This table gives the mean nearest-neighbour distance, band gap and formation energy of 18 crystals of space group I4_1/a. The values come from HSE06 calculations run in the unnamed plane-wave code. The column with the mean atomic mass comes from the formula alone.

```
crystal,mean nearest-neighbour distance (Å),band gap (eV),mean atomic mass (u),formation energy (eV/atom)
CaWS4,2.3167,1.700,58.7,-0.9393
CdWS4,2.2524,1.096,70.7,-0.4435
LuBiO4,2.0536,2.483,74.7,-1.9788
NbBiO4,1.9554,4.125,61.0,-2.1088
LuSbO4,1.9547,4.318,60.1,-2.3770
YNbO4,1.9408,5.575,41.0,-3.3051
LuNbO4,1.9354,5.490,55.3,-3.2578
BaMoO4,1.9267,5.733,49.5,-2.5784
ScNbO4,1.9194,5.049,33.6,-3.1860
CaWO4,1.8925,5.827,48.0,-2.6665
CaMoO4,1.8789,5.066,33.3,-2.5480
LaVO4,1.8405,4.792,42.3,-3.1250
MgMoO4,1.8363,3.906,30.7,-2.2125
BiVO4,1.8302,3.413,54.0,-1.9511
HfGeO4,1.8285,6.231,52.5,-2.6833
YVO4,1.8162,4.534,34.0,-3.1223
LuVO4,1.8102,4.332,48.3,-3.0683
ScVO4,1.7925,4.112,26.6,-2.9734
```

HfGeO4 has the largest band gap, with 6.231 eV. CdWS4 has the smallest, with 1.096 eV. The formation energy mostly falls as the band gap rises. Crystals with a larger band gap usually show a lower formation energy. Against the trend, the formation energy of BaMoO4 is higher than that of LaVO4, at −2.5784 eV/atom against −3.1250 eV/atom. This holds although the band gap of BaMoO4 is larger, at 5.733 eV against 4.792 eV. Another exception is the pair of CaWO4 and ScNbO4. CaWO4 has the larger band gap, with 5.827 eV against 5.049 eV. Yet the formation energy of CaWO4 is higher, with −2.6665 eV/atom against −3.1860 eV/atom.